Calculated values of lattice parameter c, Poisson's ratio and electron mean free path at 300 K are given below for 11 crystals of space group I4mm that contain germanium. All were obtained with PBEsol in the unnamed plane-wave code.

| crystal | c (Å) | Poisson's ratio | electron mean free path at 300 K (nm) |
|---|---|---|---|
| VSiGe | 7.95 | 0.192 | 11 |
| BaAuSi2Ge | 10.14 | 0.262 | 11 |
| BaIn2AuGe | 11.58 | 0.312 | 9 |
| TiWGe | 8.38 | 0.277 | 5 |
| SrPdGe3 | 10.15 | 0.318 | 9 |
| MoSiGe | 8.01 | 0.170 | 31 |
| WSiGe | 8.00 | 0.186 | 29 |
| BaAl2AuGe | 11.12 | 0.261 | 10 |
| SrNiGe3 | 9.91 | 0.274 | 9 |
| SrMg2InGe | 12.18 | 0.211 | 14 |
| SrRhGe3 | 10.07 | 0.304 | 8 |

Crystals with a longer electron mean free path at 300 K tend to have a lower Poisson's ratio, though not without exceptions. The tendency does not hold for SrPdGe3 compared with TiWGe. With electron mean free path at 300 K values of 9 nm and 5 nm, their Poisson's ratios are 0.318 and 0.277, so the Poisson's ratio of SrPdGe3 is higher.